Calculated values of volume per atom, band gap and density for crystals of space group P3m1 that contain oxygen

The table below lists the volume per atom, band gap and density of 6 crystals of space group P3m1 that contain oxygen, which I calculated with r2SCAN+rVV10 in VASP 6.6.1. Note on the mean atomic mass: it follows from the formula and does not depend on the calculations.

```
crystal    volume per atom (Å³)  band gap (eV)  density (g/cm³)  mean atomic mass (u)
PtTeO                      16.5           0.00             11.4                112.89
MgZrGe2O5                  15.0           1.28              4.2                 37.86
ReWMoO9                    13.5           0.00              6.2                 50.83
HfTeO                      19.8           0.00              9.0                107.36
MgTiGe2O5                  14.0           0.45              3.9                 33.05
MgHfGe2O5                  14.9           1.22              5.3                 47.56
```

Crystals with a larger band gap tend to have a lower density, although the trend is not without exceptions. For MgZrGe2O5 and MgTiGe2O5, the trend is reversed: MgZrGe2O5 has the larger band gap of the two (1.28 eV and 0.45 eV), but the density of MgZrGe2O5 (4.2 g/cm³) is higher than that of MgTiGe2O5 (3.9 g/cm³). The 3 crystals that contain germanium have a mean band gap of 0.98 eV, compared with 0.00 eV for the others.